# Calculated maximum gap near the Fermi level and maximum atomic spin moment for point defects in crystals that contain oxygen

The table below lists maximum gap near the Fermi level and maximum atomic spin moment for 15 point defects in crystals that contain oxygen. All values are calculated, using r2SCAN in VASP 6.6.1.

<table>
<tr><th>crystal</th><th>crystal structure</th><th>defect</th><th>max. gap near the Fermi level (eV)</th><th>max. spin moment of an atom (μB)</th></tr>
<tr><td>TiO2</td><td>P6_222</td><td>16.7% Br</td><td>3.428</td><td>0.45</td></tr>
<tr><td>AlPO4</td><td>C222_1</td><td>Zn-doped, cell of 24 atoms</td><td>5.837</td><td>0.13</td></tr>
<tr><td>Al3InO6</td><td>R3</td><td>Al vacancy (site 2 of 3), cell of 39 atoms</td><td>3.542</td><td>0.53</td></tr>
<tr><td>Ta2O5</td><td>C2/c</td><td>12.5% Ir</td><td>1.561</td><td>1.09</td></tr>
<tr><td>HfVO4</td><td>P2_1</td><td>Li interstitial, cell of 25 atoms</td><td>1.151</td><td>1.42</td></tr>
<tr><td>ZnSiO3</td><td>Imm2</td><td>5.56% N</td><td>1.654</td><td>0.54</td></tr>
<tr><td>Ba2LaTaO6</td><td>R-3</td><td>Mo-doped, cell of 40 atoms</td><td>2.378</td><td>0.77</td></tr>
<tr><td>MgSiO3</td><td>Cmcm</td><td>Ga-doped, cell of 30 atoms</td><td>5.389</td><td>0.11</td></tr>
<tr><td>ZrO2</td><td>Pca2_1</td><td>12.5% Cd</td><td>3.775</td><td>0.40</td></tr>
<tr><td>TiVO3</td><td>R3c</td><td>O vacancy, cell of 39 atoms</td><td>0.504</td><td>2.28</td></tr>
<tr><td>Zr2HfTiO8</td><td>I-42m</td><td>N-doped, cell of 24 atoms</td><td>1.998</td><td>0.50</td></tr>
<tr><td>V2O5</td><td>Pmmn</td><td>Ge-doped, cell of 28 atoms</td><td>1.486</td><td>0.73</td></tr>
<tr><td>Li3PO4</td><td>Pmn2_1</td><td>N-doped, cell of 32 atoms</td><td>4.276</td><td>0.56</td></tr>
<tr><td>CaWO4</td><td>I4_1/a</td><td>Ta-doped, cell of 24 atoms</td><td>4.275</td><td>0.14</td></tr>
<tr><td>LaYO3</td><td>R32</td><td>Ba-doped, cell of 30 atoms</td><td>4.385</td><td>0.13</td></tr>
</table>

Crystals with a larger maximum atomic spin moment mostly have a smaller maximum gap near the Fermi level. It's a tendency, not a rule. Compare N-doped Li3PO4 with TiO2 with 16.7% Br. N-doped Li3PO4 has a larger maximum atomic spin moment (0.56 μB against 0.45 μB). Its maximum gap near the Fermi level, though, is larger: 4.276 eV against 3.428 eV. There is a further exception in Mo-doped Ba2LaTaO6 and ZnSiO3 with 5.56% N. Mo-doped Ba2LaTaO6 has the larger maximum atomic spin moment (0.77 μB against 0.54 μB), but its maximum gap near the Fermi level of 2.378 eV is larger than the 1.654 eV of ZnSiO3 with 5.56% N.